# Crystals that contain platinum and their calculated volume per atom, elastic constant C11 and elastic constant C12

For 12 crystals that contain platinum, the volume per atom, elastic constant C11 and elastic constant C12 were calculated with PBEsol using the unnamed code, and the results are collected in the table below.

| crystal | structure | volume per atom (Å³) | C11 (GPa) | C12 (GPa) |
|---|---|---|---|---|
| YPtGe | half-Heusler | 21.5 | 160.25 | 82 |
| Sc4GaPt3 | R-3m | 17.6 | 200.59 | 107 |
| TaPt2 | I4/mmm | 15.9 | 319.90 | 298 |
| MgTaPt2 | P4/mmm | 15.7 | 349.08 | 80 |
| TaPt4 | I4/m | 15.3 | 410.80 | 211 |
| Pt4W | I4/m | 15.0 | 451.00 | 222 |
| Pt4Mo | I4/m | 14.9 | 447.87 | 210 |
| Ti2VPt | Heusler | 14.6 | 291.75 | 130 |
| ZnPt3 | Cu3Au type | 14.5 | 315.34 | 211 |
| NbCu2Pt | P4/mmm | 14.1 | 249.57 | 227 |
| CoPtF6 | R-3 | 12.4 | 66.33 | 5 |
| Fe4Co3Pt | Im-3m | 11.8 | 234.18 | 214 |

For the crystals considered here, the volume per atom and the elastic constant C12 vary largely independently of each other. With values of 15.9 Å³ and 15.7 Å³, TaPt2 and MgTaPt2 are nearly alike in volume per atom, whereas their elastic constant C12 of 298 GPa and 80 GPa sets them clearly apart. The largest volume per atom in the table belongs to YPtGe, at 21.5 Å³, while the smallest is that of Fe4Co3Pt, at 11.8 Å³.